## Results for crystals that contain niobium: bulk modulus, transverse speed of sound, formation energy and maximum zone-centre phonon frequency without LO shift

The table below lists the bulk modulus, transverse speed of sound, formation energy and maximum zone-centre phonon frequency without LO shift of 14 crystals that contain niobium, all calculated with PET-MAD-S 1.6 in UPET.

```
crystal     structure  bulk modulus (GPa)  transverse speed of sound (km/s)  formation energy (eV/atom)  max. phonon at Γ, no LO shift (cm⁻¹)
Ti2NbN3         P-3m1              262.03                              4.57                     −1.7114                                564.59
TiNbCN             Cm              252.67                              4.84                     −1.2577                                643.70
NbP            I4_1md              168.88                              3.90                     −1.1070                                359.14
Ta2Nb2CN3        P3m1              265.55                              4.13                     −1.0273                                661.89
TaNbAs2          Imm2              155.12                              3.01                     −0.7084                                270.88
Ta2NbV2C5          Cm              218.45                              3.86                     −0.6546                                708.85
Nb2GeSe          Imm2              150.60                              3.33                     −0.6053                                297.29
ZrNb3WC5          R3m              280.09                              4.21                     −0.5968                                637.62
TaNb2C3         P-6m2              243.37                              3.63                     −0.5922                                693.24
Ti2TaNbSi8         Cm              141.68                              4.10                     −0.4792                                457.16
Nb3Al3C5     P6_3/mmc              208.28                              4.91                     −0.4412                                870.94
TaNb2C3            Cm              230.02                              2.93                     −0.3362                                571.81
NbMoTe3        P2_1/m               59.30                              2.04                     −0.3280                                259.75
NbW3             Cmmm              199.44                              2.48                     −0.0274                                201.14
```

On the whole, the maximum zone-centre phonon frequency without LO shift and the transverse speed of sound go up together: a higher maximum zone-centre phonon frequency without LO shift tends to come with a higher transverse speed of sound. Ta2NbV2C5 and Ti2NbN3 do not follow this. The maximum zone-centre phonon frequency without LO shift of Ta2NbV2C5 is higher (708.85 cm⁻¹ versus 564.59 cm⁻¹), but its transverse speed of sound of 3.86 km/s is lower than the 4.57 km/s of Ti2NbN3. TaNb2C3 (P-6m2) and ZrNb3WC5 are a further case. With a maximum zone-centre phonon frequency without LO shift of 693.24 cm⁻¹ against 637.62 cm⁻¹, TaNb2C3 (P-6m2) has the higher maximum zone-centre phonon frequency without LO shift, and still its transverse speed of sound is lower: 3.63 km/s for TaNb2C3 (P-6m2), 4.21 km/s for ZrNb3WC5. Not every crystal in this list is necessarily one that can be made, since calculations of this kind don't show that, and some exist only on paper.